Band gaps, crystals that contain selenium

Calculated with B3LYP in PySCF: band gaps for 6 crystals that contain selenium. Relaxation of the structures was done earlier, with LDA. Mean atomic mass is taken from the formula alone.

```
crystal,mean atomic mass (u),band gap (eV)
HgSe (zinc blende),139.8,0.000
Hg2SeS (P-4m2),128.1,0.000
Zn3CdTe2SeS (P3m1),84.3,1.011
Zn3CdTe2Se2 (P3m1),90.2,1.155
ZnHgSe2 (P-4m2),106.0,1.263
ZnSe (zinc blende),72.2,2.870
```

Band gap tends to be smaller where mean atomic mass is higher. One exception: the mean atomic mass of ZnHgSe2 is higher than that of Zn3CdTe2SeS, 106.0 u against 84.3 u, yet its band gap, 1.263 eV, is larger than 1.011 eV. Mean band gap: 0.421 eV for the 3 crystals that contain mercury, 1.679 eV for the others.